# Films that contain silicon: density of states near the Fermi level and net spin moment per atom

We calculated the density of states near the Fermi level and net spin moment per atom for 14 films that contain silicon using PBE in SIESTA 5.4.2, and the results are gathered in the table. The geometries used here come from an earlier relaxation with PBEsol, not with the method that produced the tabulated values.

```
crystal,crystal structure,film,DOS within 0.2 eV of the Fermi level (states/eV per atom),net moment per atom (μB)
CoRuSi2(001),P2_1,13.7 Å,0.5,0.066
Co2Pd4Si3(010),Amm2,10.3 Å,0.6,0.154
Fe2NiSi(110),F-43m,7.9 Å,0.7,1.240
CoNiSi2(110),Pmm2,4.3 Å,0.7,0.000
FeCo3Si4(001),–,"9 Å, Fe at the surface",0.7,0.148
CrFeSi2(001),P2_1,13.5 Å,0.8,0.342
MnCoSi(001),Pnma,13.6 Å,0.8,1.191
FeMoSi2(100),P2_1,9.3 Å,0.8,0.278
YMnSi(100),P4/nmm,9.7 Å,0.8,0.665
V2Ni3Pt3Si3Ge(110),–,"7 Å, V at the surface",0.8,0.240
MnCo2Si(110),Heusler,5.9 Å,0.8,1.074
LaMn2Si2(101),I4/mmm,3.7 Å,0.8,1.202
Fe3Si(110),Fm-3m,5.9 Å,0.9,1.570
Mn2RuSi(110),F-43m,4.0 Å,1.1,1.566
```

At 1.570 μB, Fe3Si(110) tops the table in net spin moment per atom, while CoNiSi2(110) sits at the bottom with 0.000 μB. Crystals with a larger net spin moment per atom tend to have a higher density of states near the Fermi level as well, though the trend has exceptions. A case that breaks the pattern is Fe2NiSi(110). Its net spin moment per atom of 1.240 μB is larger than the 0.342 μB of CrFeSi2(001), and yet its density of states near the Fermi level, at 0.7 states/eV per atom, is lower than the 0.8 states/eV per atom of CrFeSi2(001). Among these crystals, 5 contain manganese. Their mean net spin moment per atom is 1.140 μB, while the rest have a mean net spin moment per atom of 0.449 μB.